Results for crystals that contain hafnium: density, formation energy and volume per atom

Collected below are the density, formation energy and volume per atom of 19 crystals that contain hafnium, obtained from PBEsol calculations carried out with VASP. Only the mean atomic mass is independent of the calculations. It is obtained from the formula of each crystal.

| crystal | density (g/cm³) | mean atomic mass (u) | formation energy (eV/atom) | volume per atom (Å³) |
|---|---|---|---|---|
| HfGeO4 (P312) | 3.5 | 53 | -2.4995 | 25.1 |
| HfSi3PbO9 (P-6c2) | 5.3 | 44 | -2.8289 | 13.6 |
| CaHfMoO6 (P312) | 5.8 | 46 | -2.8507 | 13.2 |
| Sr2HfTiO6 (C2/m) | 6.5 | 50 | -3.3871 | 12.6 |
| KLaHfSnO6 (F-43m) | 7.1 | 57 | -2.7443 | 13.4 |
| Zr2HfNbO8 (P-4m2) | 7.4 | 48 | -3.2904 | 10.8 |
| ZrHfTi2N4 (I-4m2) | 8.3 | 53 | -1.9176 | 10.5 |
| CaHfCu10 (P6/mmm) | 8.5 | 71 | -0.0477 | 13.8 |
| Zr4Hf2CN5 (C2/m) | 9.4 | 67 | -1.8361 | 11.8 |
| HfCrO2 (P321) | 9.9 | 66 | -2.0274 | 11.0 |
| LiHf2 (I4/mmm) | 9.9 | 121 | 0.1578 | 20.3 |
| HfPbO3 (Amm2) | 10.2 | 87 | -2.6585 | 14.1 |
| LuHf2TaO8 (I-4) | 10.4 | 70 | -3.4432 | 11.2 |
| Zr2Hf2CN3 (R3m) | 10.4 | 74 | -1.7540 | 11.8 |
| HfWO4 (P2_1) | 11.0 | 71 | -2.6464 | 10.8 |
| ZrHf2CN2 (C2) | 11.5 | 81 | -1.7007 | 11.8 |
| HfMoN (Pmn2_1) | 12.1 | 96 | -0.9734 | 13.2 |
| HfC (NiAs type) | 12.2 | 95 | -0.4748 | 12.9 |
| Hf3W5N8 (Pmm2) | 15.6 | 98 | -0.8867 | 10.4 |

A higher density generally goes along with a higher mean atomic mass in this table. The tendency is not without exceptions. Thus ZrHf2CN2 has a higher density than LiHf2 (11.5 g/cm³ against 9.9 g/cm³), yet its mean atomic mass is lower: 81 u compared with 121 u. In LiHf2 each atom occupies more space than in ZrHf2CN2, at 20.3 Å³ compared with 11.8 Å³. That alone explains why LiHf2 is the less dense crystal, even with its heavier atoms, since density is mean atomic mass divided by volume per atom. The 10 crystals that contain oxygen have a mean density of 7.7 g/cm³, compared with 10.9 g/cm³ for the rest.